Table of mean nearest-neighbour distance and formation energy for crystals that contain antimony

The table lists mean nearest-neighbour distance and formation energy for 10 crystals that contain antimony, calculated with LDA in SIESTA. Keep in mind that these calculations say nothing about whether every crystal here can actually be made. Some exist only on paper.

```
crystal,mean nearest-neighbour distance (Å),formation energy (eV/atom)
TaSbC2 (P3m1),2.10,0.7007
Mg3SbH3 (Pm-3m),2.59,0.1415
In5Cu3Sn3Sb (Amm2),2.71,0.0765
Ni4CuAgSnSb (I-4m2),2.55,-0.0382
MgSiSbAs (I2_12_12_1),2.49,-0.1384
BiSbTe3 (R-3m),3.06,-0.1741
Sb2TeSe2 (R-3m),2.88,-0.1985
Ba3SrBiSb (Imm2),3.48,-0.9642
V2SbAsO8 (P1),1.81,-2.1732
Rb2NbSbO6 (Fm-3m),2.16,-2.3365
```

Knowing the mean nearest-neighbour distance of a crystal in this table tells little about its formation energy. For the formation energy, the two ends of the table are Rb2NbSbO6 at -2.3365 eV/atom and TaSbC2 at 0.7007 eV/atom.